# Films with (001) faces and their calculated work function, surface energy and net spin moment per atom

Listed below are work function, surface energy and net spin moment per atom for 14 films with (001) faces. None of the values is measured, since all come from PBEsol calculations in VASP.

```
crystal,crystal structure,film,work function (eV),surface energy (J/m²),net moment per atom (μB)
SmS(001),rock salt,5.7 Å,2.5,0.646,2.98
Fe(001),bcc,4.3 Å,3.9,2.950,2.76
MnO(001),rock salt,17.4 Å,3.0,0.633,2.28
Fe3Ni2(001),Immm,6.6 Å,4.6,2.547,1.89
Co(001),fcc,13.9 Å,4.8,2.917,1.64
Mn2ZnS3(001),Immm,21.4 Å,4.3,0.755,1.45
MnGe(001),P2_13,9.4 Å,4.4,1.642,1.01
VF2(001),rutile,6.5 Å,2.4,1.062,1.00
MnAlGe(001),P4/nmm,17.5 Å,4.6,1.479,0.68
FeGe(001),P2_13,11.5 Å,4.5,1.733,0.65
Ni4Pd(001),C2/m,15.9 Å,4.7,2.771,0.60
CrAl2FeGe2(001),P-4m2,5.7 Å,4.5,1.483,0.60
Na2CdFeAs2(001),P-4m2,7.2 Å,2.3,0.238,0.59
MoO2(001),P4_2/mnm,6.3 Å,4.6,1.051,0.00
```

- At 2.98 μB, the net spin moment per atom of SmS(001) is the largest in the set. At 0.00 μB, that of MoO2(001) is the smallest.
- The work function varies without a clear dependence on the net spin moment per atom.
- The 4 crystals that contain germanium have a mean net spin moment per atom of 0.73 μB. The remaining crystals average 1.52 μB.
- The net spin moment per atom is almost identical for CrAl2FeGe2(001) (0.60 μB) and Na2CdFeAs2(001) (0.59 μB). The work function, by contrast, is 4.5 eV for CrAl2FeGe2(001) and 2.3 eV for Na2CdFeAs2(001).